For 11 crystals that contain gallium, band gaps were calculated with mBJ using VASP. The results are tabulated below. The crystal structures were relaxed beforehand with PBEsol. The mean atomic mass is derived from the formula rather than computed.

| crystal | structure | mean atomic mass (u) | band gap (eV) |
|---|---|---|---|
| GaAlN2 | P4/mmm | 31.2 | 2.7 |
| GaInCu2Se4 | I-4 | 78.4 | 0.7 |
| AlGa3O6 | Cm | 33.2 | 4.8 |
| ZnAlGaO4 | Imma | 32.3 | 5.1 |
| AlGaIn2O6 | Cm | 42.2 | 4.2 |
| Ga3B3As2N4 | Cm | 37.3 | 2.3 |
| Sr2GaSbO6 | I4/m | 46.3 | 3.1 |
| AlGa2As3 | P6_3mc | 65.2 | 1.7 |
| GaBAs2 | P3m1 | 57.6 | 0.7 |
| LiGaS2 | P3m1 | 35.2 | 1.9 |
| GaInN2 | P-4m2 | 53.1 | 1.4 |

The band gap and the mean atomic mass largely run against each other: a larger band gap usually comes with a lower mean atomic mass. An exception: the band gap of Sr2GaSbO6 is larger than that of LiGaS2 (3.1 eV against 1.9 eV), whereas its mean atomic mass is higher (46.3 u against 35.2 u). The 4 crystals that contain oxygen have a mean band gap of 4.3 eV, the others one of 1.6 eV. These results say nothing about whether each crystal can be made, and some of them exist only as calculated structures.